Point defects in crystals that contain silicon, calculated change in volume per atom and distance to the site's neighbours

The table lists the change in volume per atom and distance to the site's neighbours of 7 point defects in crystals that contain silicon. All values were calculated with PBEsol in Quantum ESPRESSO.

<table>
<tr><th>crystal</th><th>crystal structure</th><th>defect</th><th>change in volume (%)</th><th>mean distance to neighbours (Å)</th></tr>
<tr><td>TiCoSi</td><td>P-62m</td><td>16.7% As</td><td>0.95</td><td>2.44</td></tr>
<tr><td>SiC</td><td>wurtzite</td><td>P-doped, cell of 48 atoms</td><td>2.30</td><td>2.16</td></tr>
<tr><td>NbSiC2</td><td>R3m</td><td>Ga-doped, cell of 28 atoms</td><td>1.23</td><td>2.07</td></tr>
<tr><td>CoSi2</td><td>fluorite</td><td>25% Ge</td><td>3.62</td><td>2.35</td></tr>
<tr><td>TiSi</td><td>Pnma</td><td>25% Hf</td><td>4.16</td><td>2.68</td></tr>
<tr><td>NiSi2</td><td>fluorite</td><td>25% Co</td><td>−2.00</td><td>2.30</td></tr>
<tr><td>Si2C3</td><td>R-3m</td><td>16.7% B</td><td>3.56</td><td>1.96</td></tr>
</table>

The change in volume per atom is largest for TiSi with 25% Hf and smallest for NiSi2 with 25% Co. The two values are 4.16 % and −2.00 %. Sorting by distance to the site's neighbours does not sort the change in volume per atom in any clear way.